For 8 crystals that contain bismuth we compute the formation energy, density of states near the Fermi level and mean nearest-neighbour distance with PBE in Quantum ESPRESSO. The table gives the values. Unlike the other columns, the mean atomic mass results from the formula alone.

| crystal | structure | formation energy (eV/atom) | DOS within 0.2 eV of the Fermi level (states/eV per atom) | mean nearest-neighbour distance (Å) | mean atomic mass (u) |
|---|---|---|---|---|---|
| TiZnBi2O6 | P4/mmm | −1.539 | 0.06 | 2.092 | 62.7 |
| Zr3BiN | Cmcm | −0.915 | 0.65 | 2.439 | 99.3 |
| LiBiSe3 | R-3c | −0.241 | 0.60 | 2.553 | 90.6 |
| V6BiSb | P-6m2 | 0.051 | 0.88 | 2.576 | 79.5 |
| InNi3AgBi | P-6m2 | 0.233 | 0.58 | 2.659 | 101.3 |
| NiBi2 | C2/m | −0.034 | 0.48 | 2.713 | 158.9 |
| Ag2BiSb | P-6m2 | 0.082 | 0.44 | 2.883 | 136.6 |
| GaBi | CsCl type | 0.106 | 0.56 | 3.232 | 139.4 |

The table shows a tendency for the formation energy to increase with the mean nearest-neighbour distance. Ag2BiSb departs from this tendency. Its mean nearest-neighbour distance is larger than that of InNi3AgBi (2.883 Å against 2.659 Å), but its formation energy is lower (0.082 eV/atom against 0.233 eV/atom). InNi3AgBi has the highest formation energy in the table (0.233 eV/atom), and TiZnBi2O6 has the lowest formation energy (−1.539 eV/atom).